# Crystals of two elements: elastic constant C33, Young's modulus and minimum direct gap

Calculations with WC in SIESTA gave the elastic constant C33, Young's modulus and minimum direct gap of 9 crystals of two elements, which are listed in the table. The mean atomic mass was worked out from the formula and was not part of the computed results.

```
crystal  structure  C33 (GPa)  Young's modulus (GPa)  minimum direct gap (eV)  mean atomic mass (u)
SiC       wurtzite     544.63                    436                      3.8                  20.0
AlF3     ReO3 type     194.23                    201                      8.3                  21.0
SnO2      P4_2/mnm     388.87                    207                      0.4                  50.2
SiGe         P-6m2     184.63                    130                      0.5                  50.4
HfO2      P4_2/nmc     332.87                    178                      4.6                  70.2
HfO2      P4_2/mnm     488.53                    277                      3.8                  70.2
MgTe      wurtzite      57.11                     30                      2.5                  76.0
MgTe     NiAs type      98.20                     62                      1.9                  76.0
GeTe           R3m      72.42                     92                      0.6                 100.1
```

The Young's modulus ranged from 30 GPa for MgTe (wurtzite) to 436 GPa for SiC. Where the Young's modulus was higher, the elastic constant C33 was mostly higher too. Not every pair followed it. AlF3 had a higher Young's modulus than HfO2 (P4_2/nmc) (201 GPa against 178 GPa), but an elastic constant C33 of 194.23 GPa, which was lower than the 332.87 GPa of HfO2 (P4_2/nmc). Of the crystals in the table, 3 contain tellurium. Their mean Young's modulus was 61 GPa, against 238 GPa for the others.